## Maximum atomic spin moments of crystals of two elements

For 10 crystals of two elements, the maximum atomic spin moments were calculated with RPBE using VASP, and the results are collected in the table below. The crystal structures were relaxed beforehand with PBE, a different method from the one used for the values here. The mean atomic mass listed here requires no calculation beyond averaging the atomic masses in the formula.

| crystal | structure | max. spin moment of an atom (μB) | mean atomic mass (u) |
|---|---|---|---|
| CrTe | NiAs type | 3.663 | 89.80 |
| MnPt | P4/mmm | 3.659 | 125.01 |
| MnFe3 | Cmmm | 2.292 | 55.62 |
| YFe2 | cubic Laves | 2.031 | 66.87 |
| Fe3C | Pnma | 2.030 | 44.89 |
| CoPd | CsCl type | 2.011 | 82.68 |
| TaFe2 | P6_3/mmc | 1.421 | 97.55 |
| Co3N | P6_322 | 1.022 | 47.70 |
| NiAg | P4/mmm | 0.346 | 83.28 |
| GaRu3 | P6_3/mmc | 0.261 | 93.23 |

The largest maximum atomic spin moment in the table belongs to CrTe (3.663 μB). The smallest maximum atomic spin moment belongs to GaRu3 (0.261 μB). No clear relationship between the maximum atomic spin moment and the mean atomic mass emerges from this table. The mean atomic masses of CrTe and MnPt, at 89.80 u and 125.01 u, are well apart, even though their maximum atomic spin moments are nearly equal at 3.663 μB and 3.659 μB.